# Effective hole mass and band gap across crystals that contain selenium

Here we turn to 7 crystals that contain selenium. Their effective hole mass and band gap, as calculated with PBEsol+D3(BJ) in Quantum ESPRESSO, are listed in the table that follows. The starting point for these calculations was a set of structures already relaxed with PBEsol.

| crystal | hole mass (mₑ) | band gap (eV) |
|---|---|---|
| Mg6TeSeS4 (P3m1) | 0.445 | 1.1 |
| Mg4Te2SeS (Cm) | 0.554 | 1.8 |
| ZnCd3Se2S2 (Cmm2) | 0.227 | 0.8 |
| Mg8SeS7 (P3m1) | 0.708 | 2.7 |
| MgCd3Se2S2 (Cmm2) | 0.331 | 1.2 |
| CdSe (zinc blende) | 0.124 | 0.4 |
| La8Se7SO4 (P1) | 0.740 | 2.0 |

In the table, Mg8SeS7 has the largest band gap and CdSe the smallest, with values of 2.7 eV and 0.4 eV respectively. We can see a general tendency here: where the effective hole mass is larger, the band gap is mostly larger as well. Looking closely, Mg6TeSeS4 and MgCd3Se2S2 do not fit the pattern. The effective hole mass is 0.445 mₑ for Mg6TeSeS4 and 0.331 mₑ for MgCd3Se2S2, while the band gap is 1.1 eV for Mg6TeSeS4 and 1.2 eV for MgCd3Se2S2, so the band gap of Mg6TeSeS4 is smaller. Among the crystals, 3 contain cadmium. Their band gap averages 0.8 eV, and that of the others averages 1.9 eV.

The band gaps obtained with PBEsol+D3(BJ) generally fall below the measured ones.